Formation energy and Young's modulus of crystals of space group F-43m

The formation energy and Young's modulus shown here for 14 crystals of space group F-43m were obtained by calculation, with PET-MAD-S 1.6 as the method and UPET as the program.

| crystal | formation energy (eV/atom) | Young's modulus (GPa) |
|---|---|---|
| Cu4AuSn | 0.04 | 98.87 |
| Ge5SnN8 | -0.02 | 349.42 |
| LiMgAgSn | -0.27 | 48.20 |
| CaLaCd4 | -0.38 | 90.35 |
| HfTaAl4 | -0.40 | 255.24 |
| Al5AgTe8 | -0.46 | 52.46 |
| LiCdPtSn | -0.52 | 87.69 |
| Al2AsP | -0.67 | 108.48 |
| MgIn4CuS8 | -0.83 | 65.10 |
| CsRbPtI6 | -1.11 | 15.09 |
| CsNaGeBr6 | -1.21 | 16.73 |
| CsNaGeCl6 | -1.49 | 23.77 |
| CaY4CdSe8 | -1.98 | 39.45 |
| CsNaGeF6 | -2.94 | 29.34 |

The highest Young's modulus in the table belongs to Ge5SnN8, at 349.42 GPa, and the lowest to CsRbPtI6, at 15.09 GPa. If we compare the Young's modulus with the formation energy, we find that the two rise together for the most part. The tendency does not always hold. For Al2AsP the Young's modulus is 108.48 GPa, for LiMgAgSn it is 48.20 GPa. The formation energy of Al2AsP is -0.67 eV/atom, which is lower than the -0.27 eV/atom of LiMgAgSn. Consider the series CsNaGeF6 29.34 GPa, CsNaGeCl6 23.77 GPa, CsNaGeBr6 16.73 GPa. Only one element changes, moving down its group, and each step brings a smaller value of the Young's modulus. The 4 crystals that contain caesium have a mean Young's modulus of 21.23 GPa, the others one of 119.53 GPa.